# Crystals that contain aluminium and their longitudinal speed of sound and maximum zone-centre phonon frequency without LO shift

The calculations cover 7 crystals that contain aluminium. They were run with EAM in LAMMPS. The table collects the resulting longitudinal speed of sound and maximum zone-centre phonon frequency without LO shift.

<table>
<tr><th>crystal</th><th>structure</th><th>longitudinal speed of sound (km/s)</th><th>max. phonon at Γ, no LO shift (cm⁻¹)</th></tr>
<tr><td>AlMo2</td><td>fluorite</td><td>5.407</td><td>281.1</td></tr>
<tr><td>AlCuPt2</td><td>P3m1</td><td>3.993</td><td>277.4</td></tr>
<tr><td>TiAlPt4</td><td>F-43m</td><td>3.865</td><td>211.4</td></tr>
<tr><td>Al5Cu</td><td>Pmmn</td><td>6.811</td><td>406.0</td></tr>
<tr><td>Ti4Al7Pt</td><td>Pmmm</td><td>4.700</td><td>296.5</td></tr>
<tr><td>AlPd3</td><td>Cu3Au type</td><td>4.713</td><td>276.6</td></tr>
<tr><td>Al7Ag</td><td>Fm-3m</td><td>5.782</td><td>300.4</td></tr>
</table>

The maximum zone-centre phonon frequency without LO shift and the longitudinal speed of sound tend to go together. A higher maximum zone-centre phonon frequency without LO shift mostly comes with a higher longitudinal speed of sound. AlCuPt2 and AlPd3 do not fit the tendency. AlCuPt2 has a higher maximum zone-centre phonon frequency without LO shift (277.4 cm⁻¹, against 276.6 cm⁻¹ for AlPd3). Its longitudinal speed of sound is lower all the same (3.993 km/s, against 4.713 km/s). Compare AlMo2 with AlCuPt2. The maximum zone-centre phonon frequency without LO shift is almost equal, 281.1 cm⁻¹ against 277.4 cm⁻¹. The longitudinal speed of sound, however, is 5.407 km/s against 3.993 km/s. Al5Cu has the highest longitudinal speed of sound here, 6.811 km/s. TiAlPt4 has the lowest, 3.865 km/s.